Calculated mean nearest-neighbour distance and formation energy for crystals that contain cadmium

Listed here are 14 crystals that contain cadmium with their mean nearest-neighbour distance and formation energy. These are calculated values, obtained with SevenNet-0+D3(BJ) in SevenNet, not measurements. Unlike the other columns, the mean atomic mass was not calculated but simply taken from the formula.

```
crystal            mean atomic mass (u)  mean nearest-neighbour distance (Å)  formation energy (eV/atom)
HgCdTe2 (P3m1)                   142.05                               2.8314                      -0.232
ZnCd2HgTe4 (Cm)                  125.15                               2.7349                      -0.300
MgZnCdTe3 (P3m1)                  97.48                               2.7189                      -0.518
Cd2HgSeS2 (Imm2)                  94.75                               2.5693                      -0.491
MgCdCl4 (C2/m)                    46.42                               2.5477                      -1.641
ZnCd2Se3 (Imm2)                   87.85                               2.5224                      -0.601
MgCdGe2As4 (I-4)                  72.71                               2.4923                      -0.153
Zn4CdSe5 (I-4m2)                  76.88                               2.4772                      -0.653
Zn5CdSe6 (Amm2)                   76.09                               2.3839                      -0.360
Mg4ZnCdO6 (P2/m)                  30.92                               2.1210                      -2.291
ZrCdO3 (R3c)                      50.33                               2.1100                      -2.468
Mg10ZnCdO12 (P-1)                 25.53                               2.1001                      -2.573
Mg3Zn4CdO8 (Pm)                   35.93                               1.9897                      -1.891
ZrTa2CdO8 (Cm)                    57.79                               1.9835                      -2.663
```

Of the crystals listed, MgCdGe2As4 has the highest formation energy, at -0.153 eV/atom, and ZrTa2CdO8 has the lowest formation energy, at -2.663 eV/atom. As a rule, crystals with a higher formation energy also have a larger mean nearest-neighbour distance, though the tendency is not strict. MgCdGe2As4 and MgZnCdTe3 show an exception. The formation energy is higher for MgCdGe2As4 (-0.153 eV/atom, against -0.518 eV/atom for MgZnCdTe3), yet the mean nearest-neighbour distance of MgCdGe2As4 is smaller: 2.4923 Å against 2.7189 Å.

The calculations say nothing about whether each of these crystals can actually be made, and some of them exist only on paper.